# Computed energy above the bulk, mean nearest-neighbour distance and minimum direct gap for a set of sheets that contain iodine

The following table reports calculated energy above the bulk, mean nearest-neighbour distance and minimum direct gap for 12 sheets that contain iodine, obtained with PBE+D3(BJ) in VASP.

\begin{tabular}{lrrrr}
\hline
crystal & form & energy above the bulk (J/m²) & mean nearest-neighbour distance (Å) & minimum direct gap (eV) \\
\hline
NbI2O & single layer & 0.288 & 2.3465 & 0.851 \\
InAgI4 & single layer & 0.242 & 2.9372 & 0.947 \\
PbI2 & 3 layers & 0.202 & 3.2412 & 2.341 \\
HfIN & 3 layers & 0.367 & 2.4423 & 2.122 \\
Li4I2O & 2 layers & 0.414 & 2.1847 & 4.610 \\
CdIBr & 4 layers & 0.233 & 2.8813 & 1.618 \\
CdI2 & 2 layers & 0.225 & 3.0029 & 2.530 \\
Sb2SeSI2 & single layer & 0.538 & 2.7516 & 1.751 \\
YIO & 3 layers & 0.300 & 2.6132 & 3.699 \\
Hg3AsSe4I & single layer & 0.381 & 2.5755 & 1.803 \\
BiI3 & 3 layers & 0.215 & 3.0916 & 2.433 \\
CdGeI4 & single layer & 0.215 & 3.0060 & 2.438 \\
\hline
\end{tabular}

The mean nearest-neighbour distance and the minimum direct gap vary largely independently of one another in the present data. The mean minimum direct gap is 3.053 eV among the 3 crystals that contain oxygen and 1.998 eV among the remaining ones. The mean nearest-neighbour distance of YIO (2.6132 Å) is close to that of Hg3AsSe4I (2.5755 Å), while the minimum direct gap of YIO (3.699 eV) departs clearly from that of Hg3AsSe4I (1.803 eV). Values of the minimum direct gap span the interval between 0.851 eV, found for NbI2O, and 4.610 eV, found for Li4I2O.